# Point defects in crystals that contain sodium: outward shift of the neighbours, defect formation energy and maximum shift of a host atom

The data set covers 18 point defects in crystals that contain sodium. For each of them it gives the outward shift of the neighbours, defect formation energy and maximum shift of a host atom, calculated with PET-MAD-S 1.6 using UPET.

| crystal | crystal structure | defect | mean outward shift of neighbours (Å) | defect formation energy (eV) | max. shift of a host atom (Å) |
|---|---|---|---|---|---|
| NaMg4Sc | F-43m | Sc-on-Na antisite, cell of 24 atoms | -0.05 | -0.85 | 0.07 |
| Na2Li4InSb | R-3m | Sb-on-Li antisite (next to 3 In, 6 Li, 4 Na and 1 Sb), cell of 32 atoms | 0.05 | -0.55 | 0.55 |
| Na4CaCS | P-6m2 | C vacancy, cell of 27 atoms | 0.11 | -0.51 | 0.14 |
| Na2Re2AsP | P4mm | Re vacancy, +3% biaxial strain in the (001) plane, cell of 23 atoms | -0.04 | -0.33 | 0.11 |
| Na2Ag2BrCl3 | Pmm2 | Cl-on-Br antisite, +2.4% biaxial strain in the (001) plane, cell of 32 atoms | -0.07 | -0.31 | 0.09 |
| NaAu2 | cubic Laves | Na-on-Au antisite, cell of 24 atoms | 0.00 | -0.23 | 0.08 |
| NaCuSe | P4/nmm | Cu vacancy, cell of 23 atoms | -0.01 | -0.10 | 0.16 |
| Na2CdPb | F-43m | Pb-on-Cd antisite, cell of 32 atoms | 0.07 | 0.27 | 0.08 |
| Na2CdSn | P6_3/mmc | Na vacancy, cell of 31 atoms | -0.13 | 0.78 | 0.46 |
| NaScCdHg | P4mm | Sc-on-Cd antisite, cell of 32 atoms | 0.02 | 0.86 | 0.29 |
| NaSn2 | C2/m | Sn vacancy (site 5 of 5), cell of 23 atoms | -0.19 | 0.95 | 0.88 |
| NaBiH6 | R-3 | Bi-on-Na antisite, −1.5% biaxial strain in the (0001) plane, cell of 32 atoms | -0.16 | 0.99 | 0.17 |
| NaAg2 | cubic Laves | Na vacancy, cell of 23 atoms | -0.03 | 1.16 | 0.19 |
| NaCu2 | cubic Laves | Na vacancy, cell of 47 atoms | -0.03 | 1.38 | 0.13 |
| NaAgSe | P4/nmm | Ag-on-Na antisite, cell of 24 atoms | -0.04 | 1.69 | 0.05 |
| Na2Cd3S4 | P-43m | Na vacancy (site 1 of 2), cell of 35 atoms | 0.01 | 2.16 | 0.14 |
| NaCuAs | P6_3/mmc | Na vacancy, cell of 23 atoms | 0.00 | 2.36 | 0.01 |
| NaPd3O4 | Pm-3n | Pd-on-Na antisite, cell of 32 atoms | -0.13 | 4.39 | 0.13 |

In this table, outward shift of the neighbours and maximum shift of a host atom show no clear relation. The largest maximum shift of a host atom in the table belongs to the Sn vacancy in NaSn2, at 0.88 Å, and the smallest to the Na vacancy in NaCuAs, at 0.01 Å.